# Results for outward shift of the neighbours, maximum shift of a host atom and defect formation energy of point defects in crystals that contain antimony

Calculated values of the outward shift of the neighbours, maximum shift of a host atom and defect formation energy are reported here for 8 point defects in crystals that contain antimony. All calculations were carried out in Quantum ESPRESSO 7.5 at the rev-vdW-DF2 level.

| crystal | crystal structure | defect | mean outward shift of neighbours (Å) | max. shift of a host atom (Å) | defect formation energy (eV) |
|---|---|---|---|---|---|
| GeBi2Sb2Te7 | P3m1 | Sb-on-Bi antisite (site 2 of 2), cell of 36 atoms | -0.046 | 0.070 | 0.242 |
| YGe2SbTe5 | P3m1 | Te vacancy (next to 3 Ge and 3 Sb), cell of 35 atoms | -0.061 | 0.315 | 2.244 |
| Ge2Sb2Te5 | P-3m1 | Te-on-Sb antisite, cell of 36 atoms | 0.033 | 0.098 | 0.872 |
| GeBi3SbTe7 | P3m1 | Te vacancy (site 3 of 7), cell of 35 atoms | -0.236 | 0.249 | 1.538 |
| GeBiSbTe4 | R3m | Bi vacancy, cell of 27 atoms | -0.057 | 0.323 | 1.952 |
| ScGe2SbTe5 | P3m1 | Sc vacancy, cell of 35 atoms | -0.049 | 0.703 | 4.361 |
| GaGe2SbTe5 | P3m1 | Ge-on-Sb antisite, cell of 36 atoms | -0.061 | 0.150 | 0.065 |
| Ge2SbAsTe5 | P3m1 | Te vacancy (next to 3 As and 3 Ge), cell of 35 atoms | -0.027 | 0.202 | 2.008 |

Crystals with a larger maximum shift of a host atom tend to have a higher defect formation energy as well. One exception is given by the Te vacancy in GeBi3SbTe7, whose maximum shift of a host atom (0.249 Å) is larger than that of the Te vacancy in Ge2SbAsTe5 (0.202 Å) while its defect formation energy (1.538 eV) is lower than that of the Te vacancy in Ge2SbAsTe5 (2.008 eV).